The table lists volume per atom, formation energy and density for 14 crystals that contain strontium, calculated with MACE-MPA-0 in MACE. Unlike the other columns, the mean atomic mass is taken from the formula.

| crystal | structure | mean atomic mass (u) | volume per atom (Å³) | formation energy (eV/atom) | density (g/cm³) |
|---|---|---|---|---|---|
| BaSrZrHfO6 | P4mm | 59.07 | 14.8 | -3.444 | 6.622 |
| SrZrO3 | Cmcm | 45.37 | 14.4 | -3.398 | 5.229 |
| SrZr2SnO6 | P4/mmm | 48.48 | 14.7 | -2.883 | 5.463 |
| Sr2ZrTi2SnPb2O12 | I4mm | 54.36 | 13.6 | -2.667 | 6.656 |
| SrMgZrSnO6 | I-4 | 41.79 | 13.1 | -2.662 | 5.287 |
| SrCaTiPtO6 | I-4 | 46.66 | 12.2 | -2.472 | 6.364 |
| SrSi2PbO6 | P4/mmm | 44.70 | 10.3 | -2.380 | 7.173 |
| BaSrI2O | Ima2 | 98.95 | 35.2 | -2.320 | 4.673 |
| BaSrIrO4 | I4mm | 68.74 | 15.1 | -2.032 | 7.554 |
| SrBiNO2 | I4/mcm | 68.52 | 15.5 | -1.105 | 7.358 |
| BaSrAl2As2 | Pm | 71.46 | 27.7 | -0.603 | 4.286 |
| SrLiSn | P6_3/mmc | 71.09 | 29.0 | -0.532 | 4.077 |
| NaSrGa6 | P4/mmm | 66.12 | 21.6 | -0.126 | 5.091 |
| SrCaMg4 | P6_3mc | 37.49 | 29.8 | -0.108 | 2.085 |

At -0.108 eV/atom, the formation energy of SrCaMg4 is the highest formation energy in the table. At -3.444 eV/atom, that of BaSrZrHfO6 is the lowest formation energy. Where the volume per atom is larger, the formation energy is mostly higher as well. BaSrZrHfO6 is an exception: its volume per atom is larger than that of SrSi2PbO6 (14.8 Å³ against 10.3 Å³), yet its formation energy is lower (-3.444 eV/atom against -2.380 eV/atom). The 10 crystals that contain oxygen have a mean formation energy of -2.536 eV/atom, the others one of -0.342 eV/atom.